# Calculated volume per atom and density for crystals of three elements

The values in the table are computed ones: the volume per atom and density of 17 crystals of three elements, from PBEsol runs in the unnamed plane-wave code. The mean atomic mass is included for reference and is simply worked out from the formula of each crystal.

```
crystal	volume per atom (Å³)	density (g/cm³)	mean atomic mass (u)
ScB2N3 (P3m1)	8.24	3.648	18.10
Mg3Zn5O8 (P3m1)	11.82	4.635	32.99
Ca2PbF6 (P-3m1)	14.56	5.085	44.59
BeSnAs2 (I-42d)	21.89	5.264	69.39
Mn5CoSi6 (Immm)	13.11	5.302	41.84
GaInAs2 (P3m1)	25.42	5.461	83.60
MnCdTe2 (P-4m2)	32.10	5.464	105.64
GaSbN2 (P3m1)	15.83	5.756	54.87
MgHgTe2 (R3m)	33.91	5.877	120.02
ZnCr3N (Pm-3m)	10.70	7.306	47.08
Eu4As2O (I4/mmm)	24.19	7.588	110.53
TaNb2P3 (P2/m)	15.92	7.991	76.61
VFeSb (half-Heusler)	15.60	8.108	76.18
Ti2TaC3 (P-3m1)	10.27	8.426	52.12
Ni5GeAs (P4/mmm)	11.80	8.863	63.00
FeRu2Si (Heusler)	12.43	9.557	71.52
Hf2Ni3S2 (R-3m)	14.22	9.960	85.31
```

MgHgTe2 has the largest volume per atom in the table, at 33.91 Å³, and ScB2N3 has the smallest volume per atom, at 8.24 Å³. There is a tendency in the table: a higher mean atomic mass mostly comes with a larger volume per atom. Compare Hf2Ni3S2 with BeSnAs2. Although Hf2Ni3S2 has a higher mean atomic mass (85.31 u versus 69.39 u), its volume per atom is smaller (14.22 Å³ versus 21.89 Å³).